### Table of density of states near the Fermi level, change in volume per atom and distance to the site's neighbours for point defects in crystals that contain tin

For 8 point defects in crystals that contain tin, density of states near the Fermi level, change in volume per atom and distance to the site's neighbours were computed at the r2SCAN+D3(BJ) level with VASP 6.6.1, as listed below.

```
crystal	crystal structure	defect	DOS within 0.4 eV of the Fermi level (states/eV per atom)	change in volume (%)	mean distance to neighbours (Å)
SnO	P4/nmm	12.5% Sb	0.104	-3.926	2.11
Ge3Sn2	Cm	25% In	0.159	-0.887	2.78
Si3Ge3Sn4	Imm2	25% As	0.203	-3.117	2.49
NbSn2S6	P-3m1	As-doped, cell of 36 atoms	0.207	0.278	2.59
Sn4TeSe4S3	P3m1	16.7% As	0.213	-0.650	2.78
Sn2TeS3	P3m1	Cl-doped, cell of 24 atoms	0.333	1.523	2.79
CuAu2Sn3	Cmc2_1	16.7% As	0.351	-1.925	2.76
Sn2Te2SeS	P3m1	12.5% Bi	0.377	0.989	2.78
```

Of all entries, Cl-doped Sn2TeS3 reaches the largest distance to the site's neighbours (2.79 Å), while SnO with 12.5% Sb has the smallest (2.11 Å). A larger distance to the site's neighbours tends to go with a larger change in volume per atom in this set. Compare Ge3Sn2 with 25% In with As-doped NbSn2S6: distance to the site's neighbours 2.78 Å and 2.59 Å, change in volume per atom -0.887 % and 0.278 %. Here the larger distance to the site's neighbours comes with the smaller change in volume per atom. 3 entries contain tellurium. Their distance to the site's neighbours averages 2.78 Å, compared with 2.55 Å for the others. With distances to the site's neighbours of 2.76 Å and 2.78 Å, CuAu2Sn3 with 16.7% As and Sn2Te2SeS with 12.5% Bi are almost equal in distance to the site's neighbours, while their changes in volume per atom of -1.925 % and 0.989 % differ clearly.